For 8 single layers, the band gap, electron affinity and ionisation energy were calculated with r2SCAN+rVV10, using VASP 6.6.1, and are summarised in the table. Relaxation of the structures had been carried out beforehand with r2SCAN.

| crystal | band gap (eV) | electron affinity (eV) | ionisation energy (eV) |
|---|---|---|---|
| GeAsSe | 2.224 | 3.720 | 5.943 |
| HfS2 | 1.689 | 5.048 | 6.737 |
| HfSn2S6 | 1.412 | 5.579 | 6.991 |
| W2Te3S | 1.165 | 3.809 | 4.974 |
| ZrSe2 | 0.895 | 5.135 | 6.030 |
| TiBr3 | 0.621 | 4.923 | 5.544 |
| VCl3 | 0.526 | 6.120 | 6.646 |
| TiSnS4 | 0.378 | 6.363 | 6.741 |

Values of the electron affinity range from 3.720 eV for GeAsSe to 6.363 eV for TiSnS4. A larger electron affinity mostly goes with a higher ionisation energy. The tendency does not hold for W2Te3S compared with GeAsSe. With electron affinity values of 3.809 eV and 3.720 eV, their ionisation energies are 4.974 eV and 5.943 eV, so the ionisation energy of W2Te3S is lower.